We begin with a table of 7 films that contain cadmium, giving the surface energy, electron affinity and band gap of each as calculated with PBE in the program GPAW.

```
crystal	crystal structure	film	surface energy (J/m²)	electron affinity (eV)	band gap (eV)
CdBiS2Br(100)	C2/m	6.6 Å	0.37	4.168	0.838
CdPbTe2(11-20)	R-3m	4.5 Å	0.10	3.882	1.057
Zn2Cd3TeSe4(010)	Cm	8.6 Å	0.25	4.166	1.465
ZnCdSe2(11-20)	R3m	8.4 Å	0.25	4.193	1.549
Mg2ZnCdO4(11-20)	P3m1	6.7 Å	0.93	4.020	1.732
MgZn2CdS4(11-20)	P3m1	6.0 Å	0.41	3.645	2.480
HfCdO3(001)	C2/m	7.1 Å	0.82	3.498	2.674
```

Crystals with a higher surface energy tend, on the whole, to have a larger band gap as well. Compare CdBiS2Br(100) with Zn2Cd3TeSe4(010): CdBiS2Br(100) has the higher surface energy, 0.37 J/m² as against 0.25 J/m², and yet its band gap (0.838 eV) is smaller than that of Zn2Cd3TeSe4(010) (1.465 eV). No crystal in the table exceeds the surface energy of Mg2ZnCdO4(11-20), which is 0.93 J/m², and none falls below that of CdPbTe2(11-20), which is 0.10 J/m².